## Calculated values of work function and density of states near the Fermi level for films with (100) faces

The following table holds the work function and density of states near the Fermi level of 8 films with (100) faces. Each value was obtained from a PBEsol calculation in GPAW.

| crystal | crystal structure | film | work function (eV) | DOS within 0.2 eV of the Fermi level (states/eV per atom) |
|---|---|---|---|---|
| Ga5W2(100) | – | 14 Å, Ga at the surface | 4.670 | 0.540 |
| AuRuGe2(100) | Pmn2_1 | 3.7 Å | 4.670 | 0.855 |
| Ni2SiGe(100) | P2_1 | 13.7 Å | 4.653 | 0.404 |
| NiAg2Sn(100) | Pmn2_1 | 9.1 Å | 4.614 | 0.536 |
| HfTi2(100) | – | 7 Å, Ti at the surface | 4.578 | 1.790 |
| Ru3SbP2(100) | – | 8 Å, Sb at the surface | 4.415 | 0.767 |
| Al6CuRu2(100) | C2/m | 8.4 Å | 3.888 | 0.367 |
| ZrTa2(100) | I4/mmm | 6.7 Å | 3.741 | 1.521 |

The density of states near the Fermi level and the work function show no clear relation in this table. Among these crystals, HfTi2(100) reaches the highest density of states near the Fermi level. The crystal with the lowest density of states near the Fermi level is Al6CuRu2(100).